For 7 crystals of space group R-3m that contain nitrogen, we worked out the formation energy and volume per atom. The method was MACE-MPA-0, and the program was MACE. The table shows the values.

```
crystal   formation energy (eV/atom)  volume per atom (Å³)
Mo2N                          -0.221                  11.9
Ca2IN                         -1.274                  23.1
Y3GaN4                        -1.251                  13.5
Nb2CN                         -0.785                  11.2
TaCuN2                        -0.607                  12.7
Ba2N                          -0.434                  35.9
Y2ScAlN4                      -1.539                  12.3
```

Mo2N has the highest formation energy in the table, at -0.221 eV/atom. Y2ScAlN4 has the lowest formation energy, at -1.539 eV/atom. Looking at the volume per atom and the formation energy together, we find no clear relation between them.